Lattice parameter c and volume per atom of crystals of space group C222 from calculation

We calculate the lattice parameter c and volume per atom of 9 crystals of space group C222 with r2SCAN+rVV10, using the unnamed plane-wave code, and collect the results in the table below.

<table>
<tr><th>crystal</th><th>c (Å)</th><th>volume per atom (Å³)</th></tr>
<tr><td>Si2GeO6</td><td>5.644</td><td>14.40</td></tr>
<tr><td>Mg2CdHg2Te5</td><td>6.507</td><td>34.15</td></tr>
<tr><td>Sr2TiTaNi2As4</td><td>5.578</td><td>20.22</td></tr>
<tr><td>ZrTi3O8</td><td>5.420</td><td>12.05</td></tr>
<tr><td>Si2SnO6</td><td>5.851</td><td>15.98</td></tr>
<tr><td>ZrSi2O6</td><td>5.986</td><td>16.95</td></tr>
<tr><td>Ge2SnO6</td><td>6.115</td><td>18.10</td></tr>
<tr><td>TiGe2O6</td><td>6.032</td><td>17.48</td></tr>
<tr><td>AuPdSn8</td><td>6.493</td><td>24.34</td></tr>
</table>

The lattice parameter c is largest for Mg2CdHg2Te5, at 6.507 Å, and smallest for ZrTi3O8, at 5.420 Å. You can see a tendency for the volume per atom to be larger where the lattice parameter c is larger. The tendency breaks for ZrSi2O6 and Sr2TiTaNi2As4. With 5.986 Å against 5.578 Å, the lattice parameter c of ZrSi2O6 is larger, yet its volume per atom (16.95 Å³) is smaller than that of Sr2TiTaNi2As4 (20.22 Å³). If you average the lattice parameter c over the 3 crystals that contain titanium, you get 5.677 Å. For the remaining crystals you get 6.099 Å.